**Crystals of space group P3m1: computed lattice parameter a and maximum zone-centre phonon frequency without LO shift**

For 10 crystals of space group P3m1, the lattice parameter a and maximum zone-centre phonon frequency without LO shift were computed with PBE+D3 in SIESTA 5.4.2. The table shows them.

\begin{tabular}{lrr}
\hline
crystal & a (Å) & max. phonon at Γ, no LO shift (cm⁻¹) \\
\hline
MgZnHgTe3 & 4.5233 & 269 \\
InAuTeSe & 4.4680 & 213 \\
ZnPbTe2 & 4.4483 & 191 \\
HgCdSe2 & 4.3532 & 195 \\
MgHgSe2 & 4.3064 & 281 \\
ZnHgSe2 & 4.1766 & 228 \\
In4Se3S & 4.0464 & 261 \\
Ga2AsP & 3.9672 & 351 \\
SrMg2CO & 3.7626 & 497 \\
MgZnCdO3 & 3.3513 & 588 \\
\hline
\end{tabular}

There is a tendency for the maximum zone-centre phonon frequency without LO shift to be lower in crystals whose lattice parameter a is larger. MgZnHgTe3 and HgCdSe2 go against this. The lattice parameter a of MgZnHgTe3 is larger (4.5233 Å against 4.3532 Å), but its maximum zone-centre phonon frequency without LO shift is higher (269 cm⁻¹ against 195 cm⁻¹). The lattice parameter a ranges from 3.3513 Å for MgZnCdO3 to 4.5233 Å for MgZnHgTe3.